The table holds calculated band gaps. It covers 6 crystals that contain chromium. The calculations used PBE in CP2K 2026.2. The atomic positions and cells were relaxed with PBE+D3(BJ) before this step. Unlike the other columns, the mean atomic mass follows from the formula. PBE tends to underestimate band gaps compared with measurement.

```
crystal  structure  mean atomic mass (u)  band gap (eV)
NbCrS4          Cm                 45.52           0.00
CrN         I4/mmm                 33.00           0.00
VCrS4         P2/m                 38.53           0.00
CrMoSO5         Pm                 32.50           1.13
CrMoO6          Pm                 30.49           1.91
CrO3          Ama2                 25.00           1.92
```

There is a negative tendency. Where the mean atomic mass is higher, the band gap is mostly smaller. Crystals that contain oxygen: 3 entries, mean band gap 1.65 eV. All others: mean band gap 0.00 eV. A close mean atomic mass does not imply a close band gap. For CrN the values are 33.00 u and 0.00 eV. For CrMoSO5 they are 32.50 u and 1.13 eV.